**Volume per atom, minimum direct gap and effective electron mass for a set of crystals that contain tellurium**

The table below lists the volume per atom, minimum direct gap and effective electron mass of 9 crystals that contain tellurium, calculated with LDA in SIESTA. The mean atomic mass follows from the formula of each crystal, so it is not a calculated result.

| crystal | structure | mean atomic mass (u) | volume per atom (Å³) | minimum direct gap (eV) | electron mass (mₑ) |
|---|---|---|---|---|---|
| Li5AlTeN2 | P4/mmm | 24 | 14.6 | 0.51 | 0.24 |
| MoTeSe | P6_3mc | 101 | 21.9 | 1.28 | 0.50 |
| Zn5TeSe3S | Imm2 | 72 | 22.6 | 1.12 | 0.10 |
| Ga4TeSe3 | P6_3mc | 80 | 25.2 | 0.38 | 0.07 |
| Mg4Te2SeS | P3m1 | 58 | 28.4 | 1.68 | 0.20 |
| Al2HgTe4 | I-4 | 109 | 30.2 | 1.43 | 0.25 |
| NaAlTe2 | I-42d | 76 | 31.5 | 2.22 | 0.19 |
| Cd4HgTe5 | Imm2 | 129 | 32.6 | 0.43 | 0.04 |
| BaTe | rock salt | 132 | 40.6 | 2.15 | 0.29 |

Crystals with a larger volume per atom tend to have a higher mean atomic mass as well. One exception is Mg4Te2SeS, whose volume per atom of 28.4 Å³ is larger than the 21.9 Å³ of MoTeSe, whilst its mean atomic mass, 58 u, is lower than 101 u. With 40.6 Å³, the volume per atom of BaTe is the largest in this table. The volume per atom of Li5AlTeN2, 14.6 Å³, is the smallest.